The table gives the band gap and ionisation energy calculated for 10 films that contain selenium. The calculations were performed with VASP at the PBEsol level.

\begin{tabular}{lrrrr}
\hline
crystal & crystal structure & film & band gap (eV) & ionisation energy (eV) \\
\hline
Zn4HgTe2Se3(11-20) & R3m & 8.3 Å & 1.387 & 5.3 \\
Tl3AsSe3(11-20) & R3m & 9.8 Å & 1.044 & 4.7 \\
Pb3Te2Se(110) & I4/mmm & 9.5 Å & 0.639 & 4.5 \\
HgSe(110) & zinc blende & 13.0 Å & 0.215 & 5.2 \\
In2CdSe4(101) & I-42m & 10.4 Å & 1.019 & 5.7 \\
La2MgHfSeO5(11-20) & – & 11 Å, Se at the surface & 2.692 & 6.8 \\
Hg3SeS2(110) & – & 12 Å, Se at the surface & 0.319 & 5.3 \\
Li2Se(111) & antifluorite & 10.3 Å & 3.180 & 4.6 \\
Hg5Te3Se2(110) & – & 12 Å, Se at the surface & 0.212 & 5.1 \\
Pb4TeSe2S(100) & I4/mmm & 9.2 Å & 0.342 & 4.2 \\
\hline
\end{tabular}

The highest ionisation energy in the table is found for La2MgHfSeO5(11-20) (6.8 eV), and the lowest for Pb4TeSe2S(100) (4.2 eV). The ionisation energy does not vary in any systematic way with the band gap for these crystals.